Table of densities of states near the Fermi level for crystals of four elements

For 7 crystals of four elements I calculated the densities of states near the Fermi level with BLYP, running the calculations in SIESTA. The results are in the table that follows. The geometries were fixed in advance by a relaxation with PBE, and these calculations used them as they were. The mean atomic mass is given by the formula and does not depend on the calculations.

```
crystal	DOS within 0.2 eV of the Fermi level (states/eV per atom)	mean atomic mass (u)
TiNiSiGe (Pmn2_1)	0.3	51.8
Ba2NbBiO6 (P4/mmm)	0.1	67.3
TiCoNiAg (P4mm)	0.4	68.3
Zr3Ru2WSi3 (Amm2)	0.4	82.7
KLaNb2Se6 (P4/mmm)	0.5	83.8
Hf2TaNbC4 (C2/m)	0.3	84.9
NiPtIr2Si4 (Pm)	0.2	93.8
```

I find the highest density of states near the Fermi level for KLaNb2Se6, 0.5 states/eV per atom, and the lowest for Ba2NbBiO6, 0.1 states/eV per atom. The mean atomic mass and the density of states near the Fermi level do not appear to be related in any clear way here. Compare KLaNb2Se6 with Hf2TaNbC4. With 83.8 u and 84.9 u, the two are almost alike in mean atomic mass, yet the density of states near the Fermi level is 0.5 states/eV per atom for KLaNb2Se6 and 0.3 states/eV per atom for Hf2TaNbC4.